Calculated change in volume per atom, distance to the site's neighbours and density of states near the Fermi level: point defects in crystals that contain nickel

Here you find 7 point defects in crystals that contain nickel. For each of them, the change in volume per atom, distance to the site's neighbours and density of states near the Fermi level were calculated with LDA in VASP, and the table shows the results.

```
crystal	crystal structure	defect	change in volume (%)	mean distance to neighbours (Å)	DOS within 0.4 eV of the Fermi level (states/eV per atom)
Zr2Ni	I4/mcm	25% Cu, +1.2% biaxial strain in the (001) plane	0.059	2.70	1.069
TiNiCu	I4mm	Pd-doped, cell of 27 atoms	1.455	2.58	0.510
VNi2	Immm	10% Pt	3.412	2.55	0.814
Al4Ni2AgRu	P4/mmm	Li-doped, cell of 32 atoms	-1.150	2.53	0.433
AlNi	CsCl type	Zn-doped, cell of 32 atoms	-0.159	2.48	0.412
Co3NiSi8	Pmmm	Pt-doped, cell of 24 atoms	3.140	2.44	0.226
NiSi2	fluorite	Co-doped, cell of 24 atoms	-1.112	2.29	0.242
```

The density of states near the Fermi level ranges from 0.226 states/eV per atom for Pt-doped Co3NiSi8 to 1.069 states/eV per atom for Zr2Ni with 25% Cu. Crystals with a higher density of states near the Fermi level tend to have a larger distance to the site's neighbours as well. VNi2 with 10% Pt and Pd-doped TiNiCu go against this tendency. The density of states near the Fermi level is 0.814 states/eV per atom for VNi2 with 10% Pt and 0.510 states/eV per atom for Pd-doped TiNiCu, so it is higher for VNi2 with 10% Pt, but the distance to the site's neighbours of VNi2 with 10% Pt is smaller: 2.55 Å compared with 2.58 Å.